The rows hold 14 crystals of space group P6_3/mmc. Their volume per atom and density are calculated values, obtained with PBE in VASP 6.6.1. The mean atomic mass was not computed. It is read off the chemical formula.

| crystal | mean atomic mass (u) | volume per atom (Å³) | density (g/cm³) |
|---|---|---|---|
| Rh2Ir3 | 156 | 14.4 | 18.0 |
| VHg2 | 151 | 19.6 | 12.8 |
| La | 139 | 37.5 | 6.2 |
| Ir2Ru3 | 138 | 14.1 | 16.2 |
| HfBiH2 | 97 | 14.1 | 11.5 |
| Nb2SnSe | 96 | 20.1 | 7.9 |
| Ca3W | 76 | 28.8 | 4.4 |
| Be2Se3 | 51 | 17.5 | 4.8 |
| SrMg2 | 45 | 32.9 | 2.3 |
| Ni2N | 44 | 9.5 | 7.7 |
| BaC3 | 43 | 21.2 | 3.4 |
| Al3As | 39 | 17.6 | 3.7 |
| ZrAl2N3 | 31 | 10.1 | 5.1 |
| CrB3S2 | 25 | 9.9 | 4.1 |

At the top for density stands Rh2Ir3, with 18.0 g/cm³. At the bottom stands SrMg2, with 2.3 g/cm³. Sort the rows by mean atomic mass, and the density mostly rises along with it. SrMg2 breaks the tendency. With 45 u, its mean atomic mass is higher than the 31 u of ZrAl2N3. Its density of 2.3 g/cm³ is lower than the 5.1 g/cm³ of ZrAl2N3. SrMg2 has heavier atoms than ZrAl2N3 and is still less dense. The larger volume per atom of SrMg2 accounts for this: 32.9 Å³ against 10.1 Å³.